**Indium-doped crystals: maximum gap near the Fermi level, distance to the site's neighbours and change in volume per atom**

This entry collects maximum gap near the Fermi level, distance to the site's neighbours and change in volume per atom of 10 indium-doped crystals. We calculated everything with PBEsol, using VASP.

```
crystal   crystal structure                      defect  max. gap near the Fermi level (eV)  mean distance to neighbours (Å)  change in volume (%)
ZrHfO4                P-4m2  In-doped, cell of 24 atoms                               3.897                            2.116                   1.8
RbCdF3     cubic perovskite  In-doped, cell of 35 atoms                               2.810                            2.129                   0.8
MgScGaO4                R3m  In-doped, cell of 28 atoms                               2.687                            2.082                   3.5
AlAgO2             P6_3/mmc  In-doped, cell of 32 atoms                               1.358                            2.103                   4.1
GaAlP2                 P3m1  In-doped, cell of 36 atoms                               1.348                            2.510                   1.3
GaAl3As4              P-43m  In-doped, cell of 32 atoms                               1.143                            2.608                   1.3
ZnSe               wurtzite  In-doped, cell of 36 atoms                               1.042                            2.684                   2.4
ZnCdTe2                P3m1  In-doped, cell of 32 atoms                               0.555                            2.873                   1.1
CdTe               wurtzite  In-doped, cell of 36 atoms                               0.526                            2.895                   1.1
CdP2                 I4_122  In-doped, cell of 24 atoms                               0.345                            2.658                   1.1
```

The maximum gap near the Fermi level runs from 0.345 eV for In-doped CdP2 up to 3.897 eV for In-doped ZrHfO4. There is a general tendency for a larger distance to the site's neighbours to come with a smaller maximum gap near the Fermi level. Not every pair follows it. For In-doped ZrHfO4 the distance to the site's neighbours is 2.116 Å and for In-doped MgScGaO4 it is 2.082 Å, but the maximum gap near the Fermi level of In-doped ZrHfO4 (3.897 eV) is larger than that of In-doped MgScGaO4 (2.687 eV). In-doped RbCdF3 and In-doped AlAgO2 are another exception: In-doped RbCdF3 has the larger distance to the site's neighbours (2.129 Å against 2.103 Å), yet its maximum gap near the Fermi level is larger than that of In-doped AlAgO2 (2.810 eV against 1.358 eV). Splitting the table: the 3 crystals that contain oxygen average 2.647 eV in maximum gap near the Fermi level, the rest 1.110 eV. A close match in distance to the site's neighbours doesn't mean a close maximum gap near the Fermi level. Compare In-doped ZrHfO4 (2.116 Å, 3.897 eV) with In-doped AlAgO2 (2.103 Å, 1.358 eV).